# The defect formation energy, maximum shift of a host atom and outward shift of the neighbours of point defects in crystals that contain hafnium

This table covers 12 point defects in crystals that contain hafnium. Their defect formation energy, maximum shift of a host atom and outward shift of the neighbours were obtained from calculations with PET-MAD-S 1.6 in UPET 0.3.1.

| crystal | crystal structure | defect | defect formation energy (eV) | max. shift of a host atom (Å) | mean outward shift of neighbours (Å) |
|---|---|---|---|---|---|
| Hf2Ti5IrSi8 | Pm | Ti vacancy (site 3 of 5), cell of 31 atoms | 2.979 | 0.19 | -0.088 |
| Zr2Hf2C3N | R3m | C-on-N antisite, cell of 32 atoms | 1.979 | 0.02 | -0.017 |
| Hf2V2SiGe | P4mm | Ge-on-Si antisite, cell of 24 atoms | 0.320 | 0.03 | 0.023 |
| HfTi3N4 | Pmmm | Hf vacancy, cell of 31 atoms | 3.062 | 0.11 | 0.024 |
| ZrHfN2 | P-6m2 | Zr-on-Hf antisite, cell of 36 atoms | -0.122 | 0.03 | 0.027 |
| Hf3Ti2N5 | R-3m | Hf vacancy (site 2 of 2), cell of 39 atoms | 2.653 | 0.11 | 0.069 |
| Hf5NbC6 | P-3m1 | C vacancy (site 1 of 3), cell of 47 atoms | 1.575 | 0.08 | 0.078 |
| Hf3ZnN | Cmcm | Hf vacancy (14-fold site), cell of 29 atoms | 3.185 | 0.22 | 0.084 |
| ZrHf7C4N4 | Fmm2 | Hf vacancy (site 4 of 5), cell of 31 atoms | 4.502 | 0.12 | 0.101 |
| HfNbN2 | Pmma | Nb vacancy, cell of 31 atoms | 2.011 | 0.13 | 0.104 |
| ZrHfSbAs | P6_3mc | Sb vacancy, cell of 31 atoms | 3.539 | 0.14 | 0.114 |
| Zr3HfCN3 | Pmmm | Hf vacancy, cell of 31 atoms | 3.106 | 0.14 | 0.122 |

Crystals with a higher defect formation energy generally have a larger maximum shift of a host atom as well. The Hf vacancy in ZrHf7C4N4 has a higher defect formation energy than the Ti vacancy in Hf2Ti5IrSi8 (4.502 eV against 2.979 eV), yet its maximum shift of a host atom is smaller, at 0.12 Å against 0.19 Å. Although their defect formation energy is almost equal (1.979 eV for the C-on-N antisite in Zr2Hf2C3N, 2.011 eV for the Nb vacancy in HfNbN2), the two crystals differ markedly in maximum shift of a host atom, with 0.02 Å and 0.13 Å. The maximum shift of a host atom ranges from 0.02 Å for the C-on-N antisite in Zr2Hf2C3N to 0.22 Å for the Hf vacancy in Hf3ZnN.

Each defect is neutral, and its energy is calculated for atoms exchanged with the pure elements.